For 11 crystals of space group R-3m, the elastic constant C13 and bulk modulus were calculated with MACE-MPA-0 using MACE. The results are collected in the following table. The mean atomic mass is derived from the formula alone and does not come from the calculations.

```
crystal     C13 (GPa)  bulk modulus (GPa)  mean atomic mass (u)
BaSnTe2          25.1               33.41                 127.8
Al2Au3Pd3        79.1              104.50                 120.5
GeSn4            27.2               36.01                 109.5
Ta2Al3Co        109.9              179.44                  83.6
TiCo4W          129.8              197.15                  77.9
Ta3Fe3S8         46.2               68.99                  69.1
Fe2Co4SiSb      125.0              201.70                  62.2
Fe2Ni3          108.1              175.98                  57.6
Mg2AsBr          19.2               42.23                  50.9
NiCu5O8         121.3              156.19                  36.0
Al2CoB6         127.2              227.30                  19.8
```

Al2CoB6 shows the highest bulk modulus, 227.30 GPa, whereas BaSnTe2 shows the lowest, 33.41 GPa. Crystals with a higher elastic constant C13 tend to have a higher bulk modulus as well. The tendency does not hold for BaSnTe2 and Mg2AsBr. Although the elastic constant C13 of BaSnTe2 is higher (25.1 GPa, compared with 19.2 GPa), its bulk modulus of 33.41 GPa is lower than the 42.23 GPa of Mg2AsBr. Averaged over the 4 crystals that contain cobalt, the bulk modulus is 201.40 GPa. For the others the average is 88.19 GPa.